The values below were calculated, not measured. They cover maximum atomic spin moment and formation energy for 16 crystals of space group C2/c that contain fluorine and were obtained with PBE+U in VASP 6.6.1.

```
crystal	max. spin moment of an atom (μB)	formation energy (eV/atom)
FeSbO2F2	4.4	-2.197
Mn2SeO4F2	4.7	-1.961
VSeO4F	1.9	-1.865
KVCoF6	2.8	-2.927
Rb3Mn2O2F7	2.8	-2.543
Mn2FeF9	4.5	-2.736
Na2CrF5	2.9	-3.074
Cr2CuF7	2.9	-2.674
CaMnF5	3.8	-3.434
RbMnFeF6	4.7	-2.897
VGaO2F2	1.9	-2.575
SrInCoF7	2.8	-3.071
NaMnCu2F7	4.7	-2.329
CsVCuF6	1.8	-2.784
NaFe2SnF9	4.4	-2.705
LiMnHgF6	3.8	-2.536
```

Of the crystals listed, VSeO4F had the highest formation energy, -1.865 eV/atom, and CaMnF5 the lowest formation energy, -3.434 eV/atom. Across these crystals, the formation energy showed no clear dependence on the maximum atomic spin moment. Crystals that contain oxygen, 5 in all, averaged -2.228 eV/atom in formation energy, against -2.833 eV/atom for the remaining ones.